Results: densities for crystals of space group F-43m

I used SevenNet with SevenNet-l3i5+D3(BJ) to calculate the densities of the 8 crystals of space group F-43m in this table. The mean atomic mass needs no calculation beyond the formula itself.

```
crystal     density (g/cm³)  mean atomic mass (u)
TiSiO4                  1.9                  23.3
GeCO4                   2.7                  24.8
ZrSiO4                  2.1                  30.6
KNaTaNbO6               5.6                  43.2
HfSiO4                  3.2                  45.1
NaSrHfNbO6              5.9                  47.8
BaNaCeSbO6              5.7                  51.8
BaSrZrSnO6              6.1                  53.1
```

As a rule in this table, a higher mean atomic mass goes together with a higher density. ZrSiO4 and GeCO4 go against this. ZrSiO4 has the higher mean atomic mass of the two, 30.6 u compared with 24.8 u, but its density, 2.1 g/cm³, is lower than the 2.7 g/cm³ of GeCO4. Density is mean atomic mass divided by volume per atom. For ZrSiO4 the mean atomic mass is higher than for GeCO4, but the volume per atom is larger still, 23.922 Å³ against 15.164 Å³. This outweighs the mass, so ZrSiO4 comes out less dense. Of all entries, BaSrZrSnO6 comes out with the highest density (6.1 g/cm³). The lowest density is that of TiSiO4, at 1.9 g/cm³. Averaged over the 3 crystals that contain silicon, the density is 2.4 g/cm³. For the rest it is 5.2 g/cm³.